## Computed density and mean nearest-neighbour distance for crystals of two elements

Below are 7 crystals of two elements. The density and mean nearest-neighbour distance shown for them are PBE results from VASP. The mean atomic mass is given by the composition. The calculations do not produce it.

| crystal | structure | density (g/cm³) | mean atomic mass (u) | mean nearest-neighbour distance (Å) |
|---|---|---|---|---|
| FeCo | Imma | 8.34 | 57 | 2.4483 |
| ZrNi2 | cubic Laves | 8.18 | 70 | 2.6060 |
| Cd3As2 | Ia-3 | 6.01 | 97 | 2.6786 |
| NbSi | rock salt | 5.90 | 60 | 2.5729 |
| CaGa2 | P6_3/mmc | 4.60 | 60 | 2.7902 |
| AlAs | R-3m | 3.46 | 51 | 2.4986 |
| Si7Sn | Cmm2 | 2.80 | 39 | 2.4007 |

Now compare the mean nearest-neighbour distance with the mean atomic mass. Crystals whose mean nearest-neighbour distance is larger mostly have a higher mean atomic mass too. This is a tendency, not a strict rule. CaGa2 and ZrNi2 break the pattern. The mean nearest-neighbour distance of CaGa2 is larger: 2.7902 Å against 2.6060 Å. But its mean atomic mass is lower: 60 u against 70 u.